This entry gives density of states near the Fermi level and work function for 12 films that contain palladium. The values come from r2SCAN calculations in GPAW. The calculations use structures relaxed beforehand with PBE.

```
crystal          crystal structure                     film  DOS within 0.2 eV of the Fermi level (states/eV per atom)  work function (eV)
Ta2Al3Pd3(100)                   –   8 Å, Pd at the surface                                                       0.76                4.52
PdSe2(001)                    Pa-3                    9.4 Å                                                       0.39                4.99
Au2Pd(001)                  I4/mmm                   17.8 Å                                                       0.40                5.17
PdPtSiGe(100)               Pmn2_1                    7.2 Å                                                       0.42                4.75
PdGe(001)                     Pnma                   12.7 Å                                                       0.42                4.58
Pd2SiGe(100)                Pmn2_1                    7.0 Å                                                       0.34                4.59
LaPd2Ge2(100)               I4/mmm                    6.6 Å                                                       0.84                3.97
LaPd2As2(100)               I4/mmm                    8.7 Å                                                       0.50                3.95
Cu3Pd2(111)                      –  10 Å, Pd at the surface                                                       0.38                5.17
Pd3Te4I2(10-10)                  –   11 Å, I at the surface                                                       0.27                5.32
AlPd(110)                CsCl type                   10.9 Å                                                       0.34                4.88
PdPtSi2(100)                Pmn2_1                    5.3 Å                                                       0.40                4.73
```

The work function mostly runs against the density of states near the Fermi level. A higher density of states near the Fermi level tends to mean a smaller work function. Au2Pd(001) goes against this: its density of states near the Fermi level is higher than that of Pd2SiGe(100) (0.40 states/eV per atom against 0.34 states/eV per atom), yet its work function is larger (5.17 eV against 4.59 eV). Pd3Te4I2(10-10) has the largest work function in the table, 5.32 eV. LaPd2As2(100) has the smallest work function, 3.95 eV.